### Crystals of space group R-3m that contain sulfur: volume per atom, formation energy and minimum direct gap

We use VASP to calculate, with rev-vdW-DF2, the volume per atom, formation energy and minimum direct gap of 6 crystals of space group R-3m that contain sulfur. The table collects the results.

```
crystal      volume per atom (Å³)  formation energy (eV/atom)  minimum direct gap (eV)
Pb4As2Te2S5                26.105                       −0.43                      0.2
Pb4Sb2Te2S5                27.765                       −0.49                      0.2
Pb4Bi2Te2S5                28.491                       −0.53                      0.4
Pb2SeS                     27.891                       −0.62                      0.4
AlSiS                      21.525                       −0.67                      1.4
NaBiS2                     23.769                       −0.87                      1.6
```

Crystals with a higher formation energy mostly have a smaller minimum direct gap. These calculations do not show which of the crystals can actually be made, and some are known only on paper.